We consider 18 crystals of space group Pmm2 that contain tin. Their density of states near the Fermi level, volume per atom and density, given in the table, are results of PBEsol calculations carried out in the unnamed plane-wave code. The mean atomic mass requires no calculation of the kind described above, since it is fixed by the formula.

```
crystal      DOS within 0.2 eV of the Fermi level (states/eV per atom)  volume per atom (Å³)  mean atomic mass (u)  density (g/cm³)
Zn6GeSn                                                           0.32                  16.9                 72.95              7.2
TaSn2SbO6                                                         0.23                  15.0                 63.61              7.1
In3Ag3SnSb                                                        0.37                  23.0                113.57              8.2
NbSn2SbO6                                                         0.24                  14.9                 54.81              6.1
CuAg2Sn                                                           0.26                  16.8                 99.50              9.8
CuPd5Sn2                                                          0.38                  15.4                104.13             11.2
Co5CuSn2                                                          1.46                  12.6                 74.45              9.9
VGe2Sn                                                            0.60                  22.4                 78.73              5.8
AlCu6Sn                                                           0.28                  12.9                 65.87              8.5
CuAgSn2                                                           0.37                  20.9                102.21              8.1
NiAu2Pd3Sn2                                                       0.49                  16.0                126.16             13.1
La2Al3Sn                                                          0.43                  25.2                 79.58              5.2
Li3Ag3Sn2                                                         0.25                  17.4                 72.73              6.9
CuAu5Sn2                                                          0.30                  18.0                160.73             14.8
CoAu2Pd3Sn2                                                       0.69                  16.0                126.19             13.1
VSn2SbO6                                                          0.25                  14.1                 50.61              5.9
CuAg5Sn2                                                          0.28                  17.5                105.04             10.0
In2CuPd3Sn2                                                       0.36                  18.3                106.23              9.6
```

The density ranges from 5.2 g/cm³ for La2Al3Sn to 14.8 g/cm³ for CuAu5Sn2. A higher mean atomic mass is generally accompanied by a higher density in this table. The tendency does not hold in every case. Compare La2Al3Sn and TaSn2SbO6: the former has the higher mean atomic mass (79.58 u against 63.61 u), but its density is lower (5.2 g/cm³ against 7.1 g/cm³). Although the atoms of La2Al3Sn are heavier than those of TaSn2SbO6, La2Al3Sn has the lower density. This follows from the volume per atom, which is 25.2 Å³ for La2Al3Sn and only 15.0 Å³ for TaSn2SbO6. The larger volume more than offsets the greater mass.